This table holds calculated band gap and mean nearest-neighbour distance for 8 crystals of space group R-3m that contain sulfur. The calculations used vdW-DF-cx and were run in SIESTA. Unlike the other columns, the mean atomic mass follows from the formula alone and needs no calculation.

| crystal | band gap (eV) | mean nearest-neighbour distance (Å) | mean atomic mass (u) |
|---|---|---|---|
| Sn5Te2S3 | 0.0 | 3.00 | 94.5 |
| Ga2TeS | 0.0 | 2.75 | 74.8 |
| TaS2 | 0.0 | 2.47 | 81.7 |
| Pb5Te2S3 | 0.5 | 3.07 | 138.7 |
| GaCuS2 | 0.6 | 2.23 | 49.3 |
| SnS2 | 0.7 | 2.61 | 60.9 |
| NaCrS2 | 1.0 | 2.52 | 34.8 |
| GaS | 1.5 | 2.37 | 50.9 |

- Where the band gap is larger, the mean atomic mass is mostly lower.
- The tendency does not hold for Pb5Te2S3 and Ga2TeS. With 0.5 eV against 0.0 eV, Pb5Te2S3 has the larger band gap, but its mean atomic mass, 138.7 u, is higher than that of Ga2TeS, 74.8 u.
- The 3 crystals that contain tellurium have a mean band gap of 0.2 eV, the others a mean of 0.8 eV.